The table lists the mean nearest-neighbour distance and formation energy of 11 crystals of space group R-3m, calculated with SCAN in VASP 6.6.1. The column of mean atomic mass is fixed by the composition and does not depend on the calculations.

```
crystal,mean nearest-neighbour distance (Å),mean atomic mass (u),formation energy (eV/atom)
ReW4,2.698,184.3,0.0060
InBi,3.448,161.9,0.1381
BiSb3,2.957,143.6,0.0165
Cs2O,2.852,93.9,-1.1619
HfTiGe2,2.603,92.9,-0.5978
Zr2Hf3N5,2.241,78.8,-1.9859
CoPt3Si8,2.380,72.4,-0.5726
ScAuO2,2.050,68.5,-2.4880
Mg6Sb3As,2.729,58.6,-0.3587
Sc2PSe,2.652,50.0,-1.8299
Mg6SbAs3,2.671,49.2,-0.4977
```

InBi has the largest mean nearest-neighbour distance in the table, at 3.448 Å, and ScAuO2 the smallest, at 2.050 Å. Crystals with a larger mean nearest-neighbour distance tend to have a higher formation energy as well. The trend does not hold for Cs2O relative to Mg6SbAs3. The mean nearest-neighbour distance is larger for Cs2O (2.852 Å) than for Mg6SbAs3 (2.671 Å), while the formation energy is lower for Cs2O (−1.1619 eV/atom) than for Mg6SbAs3 (−0.4977 eV/atom).